Listed below are 7 point defects in crystals that contain antimony with their distance to the site's neighbours and change in volume per atom, as obtained from LDA calculations in GPAW 26.7.0.

| crystal | crystal structure | defect | mean distance to neighbours (Å) | change in volume (%) |
|---|---|---|---|---|
| Al2GaSb3 | P3m1 | 25% Hg | 2.74 | 1.65 |
| InSb | Cmc2_1 | 25% Ti, +3.6% biaxial strain in the (11-20) plane | 2.76 | -4.29 |
| Sb | R-3m | 6.25% As | 3.01 | -1.81 |
| AlSb | I-4m2 | 25% Sn, −1.5% biaxial strain in the (001) plane | 2.85 | 4.63 |
| GaSb | zinc blende | 12.5% Ag | 2.61 | 0.15 |
| AlGa4Sb5 | R3m | Te-doped, cell of 30 atoms | 2.73 | 1.38 |
| Ga2InSb3 | I-4m2 | Sn-doped, cell of 30 atoms | 2.80 | 1.05 |

Sorting the entries by change in volume per atom does not bring the distance to the site's neighbours into any clear order. The 4 crystals that contain gallium have a mean distance to the site's neighbours of 2.72 Å, the remaining ones a mean of 2.87 Å.